## Crystals of three elements: computed mean nearest-neighbour distance and formation energy

For 12 crystals of three elements, the mean nearest-neighbour distance and formation energy were obtained from LDA calculations carried out in CP2K, and the results are compiled below.

| crystal | mean nearest-neighbour distance (Å) | formation energy (eV/atom) |
|---|---|---|
| Al2AsP (P-4m2) | 2.38 | −0.56 |
| Zr2CN (R-3m) | 2.29 | −1.65 |
| YVO4 (I4_1/a) | 1.81 | −3.33 |
| CuBiTe2 (R3m) | 2.67 | 0.08 |
| SiPbP2 (R3m) | 2.32 | 0.05 |
| SnPb4Se5 (R-3m) | 2.98 | −0.49 |
| ZnSnN2 (R3m) | 2.01 | −0.15 |
| GaIn3N4 (P3m1) | 2.06 | −0.30 |
| Sc4CN3 (Pm-3m) | 2.24 | −1.84 |
| CdSnO2 (P2_1/m) | 2.10 | −1.20 |
| Al4AsP3 (Pm) | 2.32 | −0.31 |
| AlB2P3 (P-6m2) | 2.00 | 0.05 |

With 0.08 eV/atom, the formation energy of CuBiTe2 is the highest in the set. The lowest formation energy, −3.33 eV/atom, is calculated for YVO4. For the crystals considered here, mean nearest-neighbour distance and formation energy vary largely independently of each other. The mean formation energy is −0.19 eV/atom for the 4 members that contain phosphorus and −1.11 eV/atom for the remainder of the set.